**Calculated volume per atom and maximum atomic spin moment of crystals that contain nickel**

The table lists the volume per atom and maximum atomic spin moment of 8 crystals that contain nickel, as calculated at the PBEsol level with VASP.

```
crystal               volume per atom (Å³)  max. spin moment of an atom (μB)
NiSO4 (Cmcm)                          10.5                             1.621
TaV2Co6Ni3 (R-3m)                     11.0                             0.424
Co2Ni4PdPt (P2/m)                     11.7                             1.789
CoNi2Pt (R-3m)                        11.9                             1.777
Fe2Ni3PdPt2 (Pmm2)                    12.5                             3.052
K2Ni3SbO8 (R-3m)                      12.6                             0.691
Al6Co2NiCuAg2 (Pmm2)                  13.1                             0.447
InNi2Au2 (P3m1)                       15.4                             0.605
```

The volume per atom ranges from 10.5 Å³ for NiSO4 to 15.4 Å³ for InNi2Au2. No systematic dependence of the volume per atom on the maximum atomic spin moment can be discerned from these data.